Using VASP with r2SCAN, the band gap and effective hole mass were calculated for 6 crystals of four elements. The table below shows what came out. Before these calculations, the crystal structures had been relaxed with PBEsol. We should keep in mind that the mean atomic mass is not a calculated result. It is simply read off from the formula.

```
crystal    structure  band gap (eV)  mean atomic mass (u)  hole mass (mₑ)
ScAl2SbO6         R3          3.060                  31.7            1.50
BaZrB2O6         R-3          4.976                  34.6            2.95
LuYAl2O6      P4/mmm          3.506                  41.4            0.75
Sr2TaBiO6       Pmm2          2.070                  66.1            1.18
MgCd2Se2S     Cmc2_1          2.023                  73.2            0.48
MgPbTeSe         R3m          0.792                 109.5            0.30
```

Of all the crystals in the table, BaZrB2O6 has the largest band gap, at 4.976 eV, and MgPbTeSe has the smallest band gap, at 0.792 eV. As a rule, crystals with a larger effective hole mass also have a larger band gap, though the rule does not hold in every case. One exception is given by ScAl2SbO6 and LuYAl2O6, with values of effective hole mass of 1.50 mₑ and 0.75 mₑ and values of band gap of 3.060 eV and 3.506 eV. Here the crystal with the larger effective hole mass, ScAl2SbO6, has the smaller band gap.